For 10 crystals that contain cobalt, the formation energy and mean nearest-neighbour distance given here were calculated with SevenNet-l3i5, using SevenNet 0.13.0.

| crystal | structure | formation energy (eV/atom) | mean nearest-neighbour distance (Å) |
|---|---|---|---|
| Mg11Co2 | I-43m | 0.0510 | 2.79 |
| Fe6CoPt | P4/mmm | -0.1680 | 2.49 |
| CoIrSi4 | R-3m | -0.5004 | 2.31 |
| CoRu | P-3m1 | 0.0553 | 2.54 |
| CoNiSi4 | Pmmn | -0.4498 | 2.31 |
| Cd2CoNiSb8 | P-1 | -0.0716 | 2.60 |
| Mg2Co | P6_222 | 0.0696 | 2.63 |
| Co7Ru | Amm2 | 0.0486 | 2.48 |
| Co5Pd3 | Pm | 0.0238 | 2.50 |
| FeCo | Imma | -0.0841 | 2.45 |

With 0.0696 eV/atom, Mg2Co shows the highest formation energy of the set, while CoIrSi4, with -0.5004 eV/atom, shows the lowest. In general, a higher formation energy goes together with a larger mean nearest-neighbour distance in this set, although the relation is not strict. An exception is Co7Ru compared with Cd2CoNiSb8: its formation energy is higher, 0.0486 eV/atom against -0.0716 eV/atom, yet its mean nearest-neighbour distance, 2.48 Å, is smaller than the 2.60 Å of Cd2CoNiSb8.